Calculated mean nearest-neighbour distance and net spin moment per atom for crystals of space group P4/mbm

The numbers below are calculated, not measured: mean nearest-neighbour distance and net spin moment per atom for 8 crystals of space group P4/mbm, obtained with PBE in VASP 6.6.1.

```
crystal    mean nearest-neighbour distance (Å)  net moment per atom (μB)
Zr2InNi2                                2.6704                      0.00
Sr2TiRuO6                               2.1020                      0.18
Zr2InCo2                                2.6734                      0.00
Sc2InNi2                                2.6567                      0.00
Sr2ZrRuO6                               2.1519                      0.20
GdB2C2                                  1.7647                      1.39
CeB2C2                                  1.7767                      0.14
Sr2RuSnO6                               2.1447                      0.20
```

On the whole, mean nearest-neighbour distance and net spin moment per atom move in opposite directions here. Where the mean nearest-neighbour distance is larger, the net spin moment per atom is usually smaller. Compare Sr2ZrRuO6 with CeB2C2. Although Sr2ZrRuO6 has the larger mean nearest-neighbour distance, 2.1519 Å against 1.7767 Å, its net spin moment per atom of 0.20 μB is larger than that of CeB2C2, 0.14 μB. The 3 crystals that contain indium have a mean net spin moment per atom of 0.00 μB, and the rest have a mean of 0.42 μB.